Table of volume per atom, formation energy and density for crystals of three elements

The table lists the volume per atom, formation energy and density of 13 crystals of three elements, which we calculate with r2SCAN in VASP 6.6.1. We add the mean atomic mass from the formula. It is not a result of the calculations.

```json
[
  {"crystal": "HfSiO4", "structure": "I4_1md", "volume per atom (Å³)": 10.1, "formation energy (eV/atom)": -3.23, "mean atomic mass (u)": 45.1, "density (g/cm³)": 7.403},
  {"crystal": "Ta6CN5", "structure": "P2/m", "volume per atom (Å³)": 10.8, "formation energy (eV/atom)": -0.95, "mean atomic mass (u)": 97.3, "density (g/cm³)": 14.960},
  {"crystal": "TaW5N6", "structure": "P3m1", "volume per atom (Å³)": 12.0, "formation energy (eV/atom)": -0.24, "mean atomic mass (u)": 98.7, "density (g/cm³)": 13.701},
  {"crystal": "La2Ti2O7", "structure": "Fd-3m", "volume per atom (Å³)": 12.9, "formation energy (eV/atom)": -3.64, "mean atomic mass (u)": 44.1, "density (g/cm³)": 5.685},
  {"crystal": "CaHfN2", "structure": "R-3m", "volume per atom (Å³)": 13.0, "formation energy (eV/atom)": -1.89, "mean atomic mass (u)": 61.6, "density (g/cm³)": 7.894},
  {"crystal": "Co2PtSi6", "structure": "P-3m1", "volume per atom (Å³)": 13.6, "formation energy (eV/atom)": -0.43, "mean atomic mass (u)": 53.5, "density (g/cm³)": 6.556},
  {"crystal": "TaNbAs2", "structure": "Pmm2", "volume per atom (Å³)": 17.5, "formation energy (eV/atom)": -0.71, "mean atomic mass (u)": 105.9, "density (g/cm³)": 10.054},
  {"crystal": "La2Zn6Ge3", "structure": "P-62m", "volume per atom (Å³)": 19.2, "formation energy (eV/atom)": -0.52, "mean atomic mass (u)": 80.7, "density (g/cm³)": 6.988},
  {"crystal": "Cu3SbS4", "structure": "Pmm2", "volume per atom (Å³)": 19.7, "formation energy (eV/atom)": -0.24, "mean atomic mass (u)": 55.1, "density (g/cm³)": 4.649},
  {"crystal": "Zr6VTe2", "structure": "P-62m", "volume per atom (Å³)": 21.7, "formation energy (eV/atom)": -0.50, "mean atomic mass (u)": 94.8, "density (g/cm³)": 7.253},
  {"crystal": "Al8As5P3", "structure": "P2", "volume per atom (Å³)": 21.9, "formation energy (eV/atom)": -0.67, "mean atomic mass (u)": 42.7, "density (g/cm³)": 3.234},
  {"crystal": "SiGe5P8", "structure": "Pm", "volume per atom (Å³)": 22.7, "formation energy (eV/atom)": 0.21, "mean atomic mass (u)": 45.6, "density (g/cm³)": 3.332},
  {"crystal": "Al2Ga3As5", "structure": "Imm2", "volume per atom (Å³)": 22.8, "formation energy (eV/atom)": -0.53, "mean atomic mass (u)": 63.8, "density (g/cm³)": 4.644}
]
```

HfSiO4 gives the smallest volume per atom we find in this table, 10.1 Å³, while Al2Ga3As5 gives the largest volume per atom, 22.8 Å³. Sorting the rows by density shows that the volume per atom mostly drops along the way, so a higher density tends to mean a smaller volume per atom.

TaNbAs2 and La2Ti2O7 go against this tendency: TaNbAs2 has the higher density (10.054 g/cm³ against 5.685 g/cm³), yet its volume per atom is larger, 17.5 Å³ against 12.9 Å³. For TaNbAs2 the volume per atom is larger than for La2Ti2O7, yet the density is higher. This follows from the mean atomic mass, 105.9 u against 44.1 u. Among the crystals that contain nitrogen, 3 in all, the mean volume per atom is 11.9 Å³. For the rest it is 18.2 Å³.